The table below lists the maximum shift of a host atom and outward shift of the neighbours of 15 point defects in crystals that contain gallium, all calculated with MACE-MPA-0 in MACE.

| crystal | crystal structure | defect | max. shift of a host atom (Å) | mean outward shift of neighbours (Å) |
|---|---|---|---|---|
| Al2GaInO6 | Cm | In-on-Al antisite (site 1 of 2), cell of 30 atoms | 0.25 | 0.2 |
| AlGa2InP4 | Amm2 | In-on-Al antisite, cell of 32 atoms | 0.15 | 0.1 |
| ScGaS3 | – | Sc-on-Ga antisite, sheet, cell of 35 atoms | 0.17 | 0.1 |
| Ga2InSb2As | P3m1 | Sb-on-As antisite, cell of 24 atoms | 0.16 | 0.1 |
| Hf6Ga2Fe | P-62m | Ga-on-Hf antisite (13-fold site), cell of 27 atoms | 0.10 | 0.0 |
| AlGa3P4 | P3m1 | Al-on-Ga antisite (site 3 of 3), cell of 32 atoms | 0.01 | 0.0 |
| Ga3InO6 | Cm | O vacancy (site 4 of 6), cell of 29 atoms | 0.28 | 0.0 |
| Al4Ga4As3P5 | Cm | P-on-Al antisite (site 4 of 4), cell of 32 atoms | 0.07 | 0.0 |
| GaB5As6 | Cm | B vacancy (site 3 of 5), cell of 35 atoms | 0.41 | -0.1 |
| GaIn2P3 | P3m1 | P vacancy (site 6 of 6), cell of 35 atoms | 0.60 | -0.1 |
| YGa3 | P6_3/mmc | Y vacancy, cell of 23 atoms | 0.28 | -0.2 |
| Ga2NiS4 | – | Ga vacancy, sheet, cell of 27 atoms | 0.36 | -0.2 |
| GaSb | zinc blende | Ga vacancy, cell of 31 atoms | 0.27 | -0.3 |
| Ga2InSbP2 | P3m1 | Sb vacancy, cell of 23 atoms | 0.60 | -0.3 |
| GaInS2 | – | Ga vacancy, sheet, cell of 35 atoms | 1.28 | -0.5 |

- The outward shift of the neighbours and the maximum shift of a host atom tend to move in opposite directions in this table, although not without exception.
- Not every pair follows this. The maximum shift of a host atom of the In-on-Al antisite in Al2GaInO6 (0.25 Å) is larger than that of the Al-on-Ga antisite in AlGa3P4 (0.01 Å), even though the In-on-Al antisite in Al2GaInO6 has a larger outward shift of the neighbours, 0.2 Å against 0.0 Å.
- Splitting the table in two is useful here: the 3 crystals that contain sulfur average 0.60 Å in maximum shift of a host atom, and the others average 0.27 Å.
- The largest maximum shift of a host atom in this table is that of the Ga vacancy in GaInS2, 1.28 Å, while the smallest is that of the Al-on-Ga antisite in AlGa3P4, 0.01 Å.